# Calculated band gap, density, lattice parameter a and formation energy for crystals of space group P3m1 that contain iodine

We calculated the band gap, density, lattice parameter a and formation energy of 7 crystals of space group P3m1 that contain iodine with r2SCAN+D3(BJ), using VASP. The table shows the results.

```
crystal,band gap (eV),density (g/cm³),a (Å),formation energy (eV/atom)
TaPI,0.000,8.0,3.5434,-0.375
PTeI,0.919,5.3,3.9276,-0.046
Zn2PI,1.252,4.7,4.0342,-0.429
AsTeI,1.176,5.7,4.0410,-0.239
SbTeI,1.031,5.7,4.2623,-0.384
BiTeI,1.495,6.6,4.3637,-0.531
PbI2,2.650,5.9,4.5821,-0.997
```

The lattice parameter a ranges from 3.5434 Å for TaPI to 4.5821 Å for PbI2. As a tendency, the band gap increases with the lattice parameter a, so crystals with a larger lattice parameter a mostly show a larger band gap.

SbTeI goes against this tendency: its lattice parameter a is larger than that of Zn2PI (4.2623 Å against 4.0342 Å), yet its band gap is smaller (1.031 eV against 1.252 eV). The lattice parameter a increases at every step in the series PTeI 3.9276 Å, AsTeI 4.0410 Å, SbTeI 4.2623 Å, BiTeI 4.3637 Å, where one element is replaced by the next one down its group.